For 17 crystals that contain tellurium, the mean nearest-neighbour distance and density were calculated with PBEsol using GPAW, and the results are given in the following table. The mean atomic mass did not come from the calculations. It was obtained directly from the formula of each crystal.

```
crystal              mean nearest-neighbour distance (Å)  mean atomic mass (u)  density (g/cm³)
PtTe (NiAs type)                                   2.787                 161.3             12.6
PbTe (NiAs type)                                   3.235                 167.4              8.2
AgTe3 (R3m)                                        2.900                 122.7              7.6
CdSnTe2 (R-3m)                                     3.037                 121.6              7.0
Ga2Tl2TeSe2S (Fmm2)                                2.618                 108.2              6.9
TaNbCu6Te8 (P-42m)                                 2.584                 104.7              6.9
Sn8Pb2Te8SeS (Cmmm)                                3.065                 124.8              6.9
Ba2FeTeO6 (P4/mmm)                                 2.202                  55.4              6.7
AlGa2In3Te6 (Cm)                                   2.920                 106.4              6.6
Ni3TeO6 (R3)                                       1.982                  40.0              6.5
GeSnTe2 (Pm)                                       2.903                 111.6              6.4
AgInTe2 (P3m1)                                     2.732                 119.5              6.0
Sc2GeTe3Se (Imm2)                                  2.792                  89.2              5.5
K2Te3 (Pnma)                                       3.098                  92.2              4.2
Li2AlGaTeSe3 (P1)                                  2.466                  59.4              4.0
KNa3Te2O6 (P-3)                                    2.090                  38.3              4.0
K2TeBr3Cl3 (R3m)                                   2.825                  61.3              3.3
```

The mean nearest-neighbour distance and the mean atomic mass generally rose together: a larger mean nearest-neighbour distance mostly went with a higher mean atomic mass. One exception was K2Te3, whose mean nearest-neighbour distance of 3.098 Å was larger than the 2.787 Å of PtTe, while its mean atomic mass, 92.2 u, was lower than that of PtTe, 161.3 u. Although their mean nearest-neighbour distance was almost identical, 2.787 Å for PtTe and 2.792 Å for Sc2GeTe3Se, the two differed clearly in mean atomic mass, with 161.3 u against 89.2 u.